The table below lists the basal-plane lattice thermal conductivity at 300 K and longitudinal speed of sound of 13 crystals that contain phosphorus, all calculated with PBEsol in VASP.

| crystal | structure | basal-plane lattice thermal conductivity at 300 K (W/(m K)) | longitudinal speed of sound (km/s) |
|---|---|---|---|
| AlGa2P3 | P3m1 | 55 | 6.56 |
| Al2AsP | P-4m2 | 54 | 6.66 |
| Al5As3P2 | R3m | 47 | 6.47 |
| Al4As3P | I-42m | 45 | 6.20 |
| Ga2InAsP2 | P3m1 | 32 | 5.16 |
| Al3In2As2P3 | R3m | 23 | 5.56 |
| CdP2O6 | P-31m | 23 | 7.65 |
| Al5Sb3P2 | R3m | 23 | 5.41 |
| Ga5Sb3P2 | R3m | 17 | 4.61 |
| In2SbP | P-4m2 | 12 | 3.98 |
| SrMg2AsP | P3m1 | 6 | 5.62 |
| Ba2PCl | R-3m | 2 | 3.59 |
| K4HgP2 | R-3m | 1 | 3.25 |

CdP2O6 has the highest longitudinal speed of sound in the table, 7.65 km/s, and K4HgP2 the lowest longitudinal speed of sound, 3.25 km/s. Where the longitudinal speed of sound is higher, the basal-plane lattice thermal conductivity at 300 K is usually higher as well. The comparison of CdP2O6 with Al5As3P2 goes against the trend. With 7.65 km/s to 6.47 km/s, CdP2O6 has the higher longitudinal speed of sound, but with 23 W/(m K) to 47 W/(m K), its basal-plane lattice thermal conductivity at 300 K is the lower of the two. The 6 crystals that contain aluminium have a mean longitudinal speed of sound of 6.14 km/s, against 4.84 km/s for the rest.